Point defects in crystals that contain sulfur: maximum shift of a host atom and outward shift of the neighbours

Below are the maximum shift of a host atom and outward shift of the neighbours of 13 point defects in crystals that contain sulfur. They were calculated with Stillinger-Weber. The program was LAMMPS 22 Jul 2025.

```json
[
  {"crystal": "Zn4Te2SeS", "crystal structure": "Amm2", "defect": "Zn vacancy (next to 2 S and 2 Te), cell of 31 atoms", "max. shift of a host atom (Å)": 0.27, "mean outward shift of neighbours (Å)": 0.0},
  {"crystal": "CdS", "crystal structure": "R3m", "defect": "S vacancy, −0.75% biaxial strain in the (111) plane, cell of 31 atoms", "max. shift of a host atom (Å)": 0.03, "mean outward shift of neighbours (Å)": 0.0},
  {"crystal": "Zn2CdS3", "crystal structure": "R3", "defect": "Zn vacancy (site 2 of 2), cell of 23 atoms", "max. shift of a host atom (Å)": 0.41, "mean outward shift of neighbours (Å)": -0.3},
  {"crystal": "Cd7Te2S5", "crystal structure": "R3m", "defect": "S vacancy (site 2 of 5), cell of 41 atoms", "max. shift of a host atom (Å)": 1.52, "mean outward shift of neighbours (Å)": -0.4},
  {"crystal": "Cd3Se2S", "crystal structure": "I-4m2", "defect": "Cd vacancy (next to 4 Se), cell of 29 atoms", "max. shift of a host atom (Å)": 0.03, "mean outward shift of neighbours (Å)": 0.0},
  {"crystal": "Zn4CdSeS4", "crystal structure": "R3m", "defect": "Cd-on-Zn antisite (site 3 of 4), cell of 30 atoms", "max. shift of a host atom (Å)": 0.15, "mean outward shift of neighbours (Å)": 0.1},
  {"crystal": "ZnCdSeS", "crystal structure": "Pmc2_1", "defect": "S-on-Se antisite, cell of 32 atoms", "max. shift of a host atom (Å)": 0.07, "mean outward shift of neighbours (Å)": -0.1},
  {"crystal": "Zn3Cd3SeS5", "crystal structure": "P3m1", "defect": "Cd vacancy (site 2 of 3), cell of 35 atoms", "max. shift of a host atom (Å)": 0.49, "mean outward shift of neighbours (Å)": -0.5},
  {"crystal": "Zn2Hg2Te3S", "crystal structure": "Pm", "defect": "S-on-Te antisite (site 2 of 3), cell of 32 atoms", "max. shift of a host atom (Å)": 0.22, "mean outward shift of neighbours (Å)": -0.2},
  {"crystal": "Zn2HgS3", "crystal structure": "P6_3mc", "defect": "Hg-on-S antisite (next to 4 Zn), cell of 36 atoms", "max. shift of a host atom (Å)": 0.11, "mean outward shift of neighbours (Å)": 0.1},
  {"crystal": "ZnHg2TeS2", "crystal structure": "Imm2", "defect": "Hg-on-Te antisite, cell of 30 atoms", "max. shift of a host atom (Å)": 0.09, "mean outward shift of neighbours (Å)": 0.1},
  {"crystal": "Cd6Se5S", "crystal structure": "P3m1", "defect": "Cd vacancy (site 2 of 6), cell of 35 atoms", "max. shift of a host atom (Å)": 0.53, "mean outward shift of neighbours (Å)": -0.5},
  {"crystal": "Cd5Se2S3", "crystal structure": "R3m", "defect": "Cd vacancy (site 1 of 5), cell of 29 atoms", "max. shift of a host atom (Å)": 0.04, "mean outward shift of neighbours (Å)": 0.0}
]
```

Where the maximum shift of a host atom is larger, the outward shift of the neighbours is usually smaller. The Cd-on-Zn antisite in Zn4CdSeS4 and the S vacancy in CdS go against this tendency. The maximum shift of a host atom of the Cd-on-Zn antisite in Zn4CdSeS4 is larger, at 0.15 Å against 0.03 Å. Yet its outward shift of the neighbours is larger, at 0.1 Å against 0.0 Å. Another counterexample involves the Hg-on-S antisite in Zn2HgS3 and the Cd vacancy in Cd3Se2S. Of the two, the Hg-on-S antisite in Zn2HgS3 has the larger maximum shift of a host atom: 0.11 Å, while the Cd vacancy in Cd3Se2S has 0.03 Å. Still, the Hg-on-S antisite in Zn2HgS3 has an outward shift of the neighbours of 0.1 Å, which is larger than the 0.0 Å of the Cd vacancy in Cd3Se2S.